# Calculated gap between filled and empty levels, defect formation energy and maximum shift of a host atom of point defects in crystals that contain indium

The table below gives the gap between filled and empty levels, defect formation energy and maximum shift of a host atom of 9 point defects in crystals that contain indium, which I calculated with r2SCAN+D4 in the unnamed code.

```
crystal     crystal structure                                             defect  gap between filled and empty levels (eV)  defect formation energy (eV)  max. shift of a host atom (Å)
InCuSe2                 P-4m2                   O interstitial, cell of 33 atoms                                      0.10                          -0.1                          0.482
GaIn3TeSe3               P3m1                  Se interstitial, cell of 33 atoms                                      0.79                           1.6                          1.114
In4TeSe2S                P3m1   Se-on-S antisite (site 1 of 2), cell of 48 atoms                                      0.65                           0.1                          0.058
AlGa3In2N6               P3m1  Al-on-In antisite (site 2 of 2), cell of 36 atoms                                      1.09                          -3.6                          0.241
Ga3In2P3S3               Pmm2                   S interstitial, cell of 34 atoms                                      1.75                           0.6                          1.372
InGaZnO4                 Imma                In-on-Ga antisite, cell of 28 atoms                                      2.35                           0.9                          0.165
In4AsPO10                  P1         O vacancy (site 5 of 10), cell of 31 atoms                                      2.30                           2.8                          0.286
MgIn2O4                spinel                        O vacancy, cell of 27 atoms                                      1.39                           4.9                          0.256
Ga5InN6                  P3m1          N vacancy (site 5 of 6), cell of 47 atoms                                      0.00                           4.0                          0.129
```

For these crystals, maximum shift of a host atom and gap between filled and empty levels appear unrelated. Taking only the 3 crystals that contain oxygen, the mean gap between filled and empty levels is 2.01 eV, compared with 0.73 eV for all other entries. The gap between filled and empty levels is largest for the In-on-Ga antisite in InGaZnO4 and smallest for the N vacancy in Ga5InN6. The energies below are for neutral defects, taking the pure elements as the source and sink of the exchanged atoms.